Below are 19 point defects in crystals that contain selenium with their change in volume per atom and distance to the site's neighbours. All values come from SevenNet-l3i5+D3(BJ) calculations run in SevenNet 0.13.0.

| crystal | crystal structure | defect | change in volume (%) | mean distance to neighbours (Å) |
|---|---|---|---|---|
| BiSe | P-3m1 | 5.56% Pb | 0.0 | 3.07 |
| Cd3TeSe2 | P6_3mc | Sb-doped, cell of 36 atoms | 1.1 | 2.83 |
| GaIn3Se2S2 | Pm | 12.5% Br | 0.3 | 2.81 |
| Bi3TeSe2 | P-3m1 | 25% P | -2.6 | 2.77 |
| Cu2HgSiSe4 | I-4 | Bi-doped, cell of 32 atoms | 3.3 | 2.74 |
| Sb2TeSe2 | R-3m | Si-doped, cell of 35 atoms | -0.7 | 2.73 |
| MoTeSe | P-6m2 | W-doped, cell of 24 atoms | 0.0 | 2.71 |
| Zr2Hf3Se7S3 | P3m1 | Cl-doped, cell of 45 atoms | 0.1 | 2.69 |
| TaInSe2S2 | Pm | Sn-doped, cell of 24 atoms | 0.7 | 2.64 |
| Ga3InSe3S | P3m1 | 8.33% Cd | 1.8 | 2.60 |
| GaInSe2 | P-6m2 | 25% Ge | 0.1 | 2.56 |
| Mo2Te3Se | P3m1 | As-doped, cell of 24 atoms | -0.7 | 2.55 |
| Cd3SeS2 | P3m1 | Mn-doped, cell of 36 atoms | -0.9 | 2.52 |
| W4SeS7 | P3m1 | 14.3% Cl | 2.2 | 2.47 |
| Ga3InTe2Se2 | P3m1 | 25% As | -0.4 | 2.46 |
| Ga2TeSe | P6_3mc | As-doped, cell of 32 atoms | -0.5 | 2.45 |
| MgZnSe2 | Cm | Ni-doped, +0.8% biaxial strain in the (10-10) plane, cell of 32 atoms | -0.8 | 2.37 |
| Al2Ga2Se3S | P3m1 | P-doped, cell of 48 atoms | 0.1 | 2.30 |
| Se | P3_121 | S-doped, cell of 27 atoms | -0.4 | 2.28 |

At the two ends of the distance to the site's neighbours range are BiSe with 5.56% Pb, with 3.07 Å, and S-doped Se, with 2.28 Å. Knowing the distance to the site's neighbours of a crystal in this table says little about its change in volume per atom.